**Mean nearest-neighbour distance, formation energy and density for crystals that contain nickel**

Calculations with PW91 in SIESTA supplied the mean nearest-neighbour distance, formation energy and density shown here for 8 crystals that contain nickel.

```
crystal     structure  mean nearest-neighbour distance (Å)  formation energy (eV/atom)  density (g/cm³)
Ni3PtPb4          R3m                               2.7375                       0.278           12.540
Ni2AuSn          Amm2                               2.6748                       0.043           11.579
Fe2Ni     cubic Laves                               2.4573                       0.176            7.973
Al3Ni2          P-3m1                               2.4459                      -0.614            4.744
NiRu3Si8         Cmmm                               2.4020                      -0.246            5.404
Ni2SiGe        Pmn2_1                               2.3402                      -0.343            6.909
Co2NiSi6         Immm                               2.3279                      -0.399            4.858
InNiO3       P6_3/mmc                               1.9556                      -1.173            6.379
```

Among all entries, Ni3PtPb4 shows the highest formation energy (0.278 eV/atom) and InNiO3 the lowest (-1.173 eV/atom). As a rule, though not always, the entries with a larger mean nearest-neighbour distance also show a higher formation energy.

Al3Ni2 and Ni2SiGe run against this tendency: Al3Ni2 has the larger mean nearest-neighbour distance of the two (2.4459 Å against 2.3402 Å), yet its formation energy is lower (-0.614 eV/atom against -0.343 eV/atom). Similar mean nearest-neighbour distance need not mean similar formation energy: Fe2Ni (2.4573 Å, 0.176 eV/atom) and Al3Ni2 (2.4459 Å, -0.614 eV/atom) show this.